All values in the table were calculated with PET-OMAD-S+D3(BJ) using UPET. They cover the lattice parameter b, lattice parameter c and shear modulus of 6 crystals of space group C2 that contain sulfur.

```
crystal      b (Å)  c (Å)  shear modulus (GPa)
Ga2Cu2SeS3  5.2927  5.307                 31.9
Si2GeS6     5.5162  6.746                 16.0
Al2Cu2SeS3  5.2793  5.273                 30.4
In2Cu2SeS3  5.5001  5.483                 21.0
Zn6TeSe3S2  5.5508  7.857                 28.5
Zn6Te2Se3S  5.6698  8.022                 26.7
```

In the table, Al2Cu2SeS3 has the smallest lattice parameter b, 5.2793 Å, and Zn6Te2Se3S the largest, 5.6698 Å. Ordered by lattice parameter b, the crystals fall in exactly the same sequence as when ordered by lattice parameter c.